### Computed values of volume per atom and density for crystals that contain silver

For this report, the volume per atom and density of 13 crystals that contain silver were calculated with PET-OMAD-S using UPET 0.3.1, and the results are collected in the following table. The mean atomic mass is included for comparison, and it is obtained from the chemical formula rather than from the calculations.

```
crystal	mean atomic mass (u)	volume per atom (Å³)	density (g/cm³)
Cs2AgBiBr6 (P4/mmm)	106.2	36.2	4.87
AgBiTe2 (P4/mmm)	143.0	28.5	8.33
KAgBr2 (P4/mmm)	76.7	27.9	4.57
CsKInAgCl6 (F-43m)	60.7	27.5	3.66
CuAg2SbSe4 (Amm2)	89.6	23.3	6.40
Mg4Ag3AuSb4 (P-43m)	92.1	22.6	6.78
InAgSe2 (P4/nmm)	95.2	21.9	7.23
ScAlCuAgS4 (I-4)	46.4	20.4	3.79
Ag9Au5 (P3m1)	139.7	16.7	13.86
AgIr (P4/mmm)	150.0	15.2	16.37
Cu2AgAu (P3m1)	108.0	14.4	12.49
CuAgRu2 (P2/m)	93.4	13.7	11.29
CuAgB2H8 (P3m1)	16.8	9.0	3.10
```

- Of all the crystals in the table, AgIr has the highest density at 16.37 g/cm³, while CuAgB2H8 has the lowest density at 3.10 g/cm³.
- There is a tendency in the table for a higher mean atomic mass to go together with a higher density, even if not every crystal fits it.
- Cs2AgBiBr6 does not follow this trend, however: its mean atomic mass is higher than that of Mg4Ag3AuSb4 (106.2 u against 92.1 u), yet its density, 4.87 g/cm³, is lower than the 6.78 g/cm³ of Mg4Ag3AuSb4.
- For Cs2AgBiBr6 the volume per atom is 36.2 Å³, while for Mg4Ag3AuSb4 it is 22.6 Å³. Because density is obtained by dividing the mean atomic mass by the volume per atom, this larger volume is why Cs2AgBiBr6 is the less dense crystal, even though its atoms are heavier.
- The crystals Cs2AgBiBr6 and Cu2AgAu show that a similar mean atomic mass does not mean a similar density, since their mean atomic mass values are 106.2 u and 108.0 u but their density values are 4.87 g/cm³ and 12.49 g/cm³.
- If the table is split into the 3 crystals that contain gold and the others, the mean density is 11.04 g/cm³ for the first group and 6.96 g/cm³ for the second.